In the table, calculated values of the maximum atomic spin moment, formation energy and volume per atom are given for 10 crystals of space group Im-3m. The calculations were performed with VASP 6.6.1 at the PBE level. The column for the mean atomic mass is given by the formula and does not depend on the calculations.

| crystal | max. spin moment of an atom (μB) | formation energy (eV/atom) | volume per atom (Å³) | mean atomic mass (u) |
|---|---|---|---|---|
| Mn3Fe5 | 2.10 | 0.083 | 11.1 | 55.50 |
| Fe7Co | 2.44 | -0.022 | 11.5 | 56.23 |
| Zn4Fe3Cu | 2.40 | 0.128 | 12.9 | 61.58 |
| Fe5W3 | 2.45 | 0.152 | 13.1 | 103.84 |
| Zn4Cr3Cu | 3.17 | 0.176 | 14.1 | 60.13 |
| Lu3Co6Si2 | 0.75 | -0.516 | 14.5 | 84.97 |
| Sc4Ga6Ni7 | 0.00 | -0.587 | 14.7 | 59.35 |
| Y6Al4Ni12Pt | 0.00 | -0.611 | 16.0 | 66.99 |
| Y4Ga6CoPt6 | 0.04 | -0.921 | 18.0 | 117.85 |
| Y4VGa12 | 0.00 | -0.520 | 19.1 | 73.13 |

A mean maximum atomic spin moment of 0.01 μB is obtained for the 3 crystals that contain gallium, compared with 1.90 μB for the rest. A tendency is observed for the maximum atomic spin moment to be larger where the formation energy is higher. A departure from this tendency is seen for Sc4Ga6Ni7 and Y4Ga6CoPt6. Although the formation energy of Sc4Ga6Ni7 (-0.587 eV/atom) is higher than that of Y4Ga6CoPt6 (-0.921 eV/atom), its maximum atomic spin moment is smaller, at 0.00 μB against 0.04 μB. It is known that PBE usually gives slightly larger volumes than measured, which leads to slightly too low densities.